This page collects the mean nearest-neighbour distance, Fermi velocity and density of states near the Fermi level of 7 crystals of two elements, as calculated with TPSS in VASP 6.6.1.

```
crystal	structure	mean nearest-neighbour distance (Å)	mean Fermi velocity (×10⁵ m/s)	DOS within 0.2 eV of the Fermi level (states/eV per atom)
TiNi	CsCl type	2.58	3.432	1.38
VRu3	Cu3Au type	2.67	4.438	1.17
MoH	P4_2/mmc	1.83	4.890	0.55
TaPd3	I4/mmm	2.76	5.319	0.36
TiRu	CsCl type	2.65	7.258	0.25
AlSb	R-3m	3.10	13.417	0.53
LiBi	CsCl type	3.10	14.119	0.34
```

There is a general tendency here: where the Fermi velocity is higher, the mean nearest-neighbour distance is usually larger as well. Comparing MoH and TiNi shows an exception. The Fermi velocity is higher for MoH (4.890 ×10⁵ m/s) than for TiNi (3.432 ×10⁵ m/s). The mean nearest-neighbour distance, however, is smaller for MoH (1.83 Å) than for TiNi (2.58 Å).